Calculated values of the outward shift of the neighbours, maximum shift of a host atom and defect formation energy are presented for 8 point defects in crystals that contain phosphorus. The calculations were carried out with UPET at the PET-MAD-S 1.6 level.

```json
[
  {"crystal": "GeP", "crystal structure": "–", "defect": "P vacancy (site 3 of 3), sheet, cell of 35 atoms", "mean outward shift of neighbours (Å)": -0.196, "max. shift of a host atom (Å)": 0.35, "defect formation energy (eV)": 1.940},
  {"crystal": "In6As5P", "crystal structure": "Cm", "defect": "As vacancy (site 5 of 5), cell of 35 atoms", "mean outward shift of neighbours (Å)": -0.196, "max. shift of a host atom (Å)": 0.51, "defect formation energy (eV)": 2.625},
  {"crystal": "Ga2AsP", "crystal structure": "R3m", "defect": "P vacancy (site 1 of 2), cell of 31 atoms", "mean outward shift of neighbours (Å)": -0.124, "max. shift of a host atom (Å)": 0.41, "defect formation energy (eV)": 3.697},
  {"crystal": "ScRuP", "crystal structure": "P-62m", "defect": "Sc vacancy, cell of 26 atoms", "mean outward shift of neighbours (Å)": -0.009, "max. shift of a host atom (Å)": 0.34, "defect formation energy (eV)": 3.156},
  {"crystal": "Ta2AsP", "crystal structure": "Imm2", "defect": "P vacancy, cell of 35 atoms", "mean outward shift of neighbours (Å)": 0.006, "max. shift of a host atom (Å)": 0.06, "defect formation energy (eV)": 4.451},
  {"crystal": "WP", "crystal structure": "I4_1md", "defect": "P vacancy, cell of 35 atoms", "mean outward shift of neighbours (Å)": 0.035, "max. shift of a host atom (Å)": 0.06, "defect formation energy (eV)": 1.450},
  {"crystal": "RuAsP", "crystal structure": "Pmn2_1", "defect": "As-on-Ru antisite, cell of 24 atoms", "mean outward shift of neighbours (Å)": 0.115, "max. shift of a host atom (Å)": 0.25, "defect formation energy (eV)": 3.622},
  {"crystal": "InP", "crystal structure": "rock salt", "defect": "In vacancy, cell of 31 atoms", "mean outward shift of neighbours (Å)": 0.143, "max. shift of a host atom (Å)": 0.14, "defect formation energy (eV)": 2.701}
]
```

The P vacancy in Ta2AsP shows the highest defect formation energy of the set (4.451 eV). At the other end lies the P vacancy in WP, with 1.450 eV. The defect formation energy and the outward shift of the neighbours do not appear to be related in any systematic way here. The defects considered are neutral, with formation energies referenced to exchange of atoms with the elemental phases.